### Maximum zone-centre phonon frequency without LO shift, density, maximum atomic spin moment and mean nearest-neighbour distance of crystals that contain oxygen

For each of 6 crystals that contain oxygen, the maximum zone-centre phonon frequency without LO shift, density, maximum atomic spin moment and mean nearest-neighbour distance were calculated with r2SCAN in the unnamed code and entered in the table below.

| crystal | structure | max. phonon at Γ, no LO shift (cm⁻¹) | density (g/cm³) | max. spin moment of an atom (μB) | mean nearest-neighbour distance (Å) |
|---|---|---|---|---|---|
| Fe3PO7 | R3m | 1057.4 | 3.989 | 3.9 | 1.739 |
| Al2CoO4 | spinel | 783.2 | 4.436 | 2.4 | 1.919 |
| ZnCuO2 | P3m1 | 488.6 | 5.801 | 0.6 | 1.944 |
| TiCrO3 | R3c | 556.9 | 4.876 | 2.5 | 1.968 |
| NiAgO2 | R-3m | 583.0 | 7.285 | 1.0 | 1.982 |
| ScCrO3 | R3c | 677.2 | 4.579 | 2.5 | 1.992 |

On the whole, the maximum zone-centre phonon frequency without LO shift is lower where the density is higher. NiAgO2 and ZnCuO2 do not fit the pattern. With 7.285 g/cm³, NiAgO2 has a higher density than ZnCuO2 with 5.801 g/cm³, yet the maximum zone-centre phonon frequency without LO shift of NiAgO2 (583.0 cm⁻¹) is higher than that of ZnCuO2 (488.6 cm⁻¹). Fe3PO7 shows the highest maximum zone-centre phonon frequency without LO shift in the table (1057.4 cm⁻¹), ZnCuO2 the lowest (488.6 cm⁻¹).